Collected here are 16 crystals of space group R-3m together with their Fermi velocity and density of states near the Fermi level, as calculated in GPAW 26.7.0 with PBEsol. The crystal structures had been relaxed beforehand with a different method, PBE. Unlike the other columns, the mean atomic mass is not calculated but taken from the chemical formula.

\begin{tabular}{lrrr}
\hline
crystal & mean atomic mass (u) & mean Fermi velocity (×10⁵ m/s) & DOS within 0.2 eV of the Fermi level (states/eV per atom) \\
\hline
Hf2CN & 96 & 8.86 & 0.23 \\
HfTaC2 & 96 & 7.37 & 0.28 \\
AuSbS2 & 96 & 6.62 & 0.30 \\
TiNbC2 & 41 & 6.05 & 0.32 \\
TiWC2 & 64 & 5.82 & 0.32 \\
TiMoC2 & 42 & 5.13 & 0.34 \\
RuMoN2 & 56 & 4.55 & 0.72 \\
CoPdO2 & 49 & 4.12 & 0.21 \\
TiVC2 & 31 & 4.05 & 0.42 \\
TaWGe2 & 128 & 3.78 & 0.86 \\
CoRh & 81 & 3.44 & 1.52 \\
CoPd & 83 & 3.39 & 1.15 \\
AlCo & 43 & 3.31 & 0.93 \\
CoAg & 83 & 3.30 & 1.10 \\
Mn2NCl & 40 & 2.58 & 0.64 \\
KTiS2 & 38 & 2.09 & 0.52 \\
\hline
\end{tabular}

On the whole, the Fermi velocity is lower where the density of states near the Fermi level is higher, although the rule is not strict. CoRh and KTiS2 provide a counterexample. The density of states near the Fermi level of CoRh is higher (1.52 states/eV per atom against 0.52 states/eV per atom), but the Fermi velocity of CoRh is higher (3.44 ×10⁵ m/s against 2.09 ×10⁵ m/s). TiNbC2 and CoPdO2 also go against the tendency. With 0.32 states/eV per atom for TiNbC2 and 0.21 states/eV per atom for CoPdO2, TiNbC2 has the higher density of states near the Fermi level, and yet its Fermi velocity of 6.05 ×10⁵ m/s is higher than that of CoPdO2 at 4.12 ×10⁵ m/s. Among these crystals, CoPdO2 has the lowest density of states near the Fermi level, 0.21 states/eV per atom, and CoRh the highest, 1.52 states/eV per atom. The 5 crystals that contain cobalt have a mean density of states near the Fermi level of 0.98 states/eV per atom, against 0.45 states/eV per atom for the others.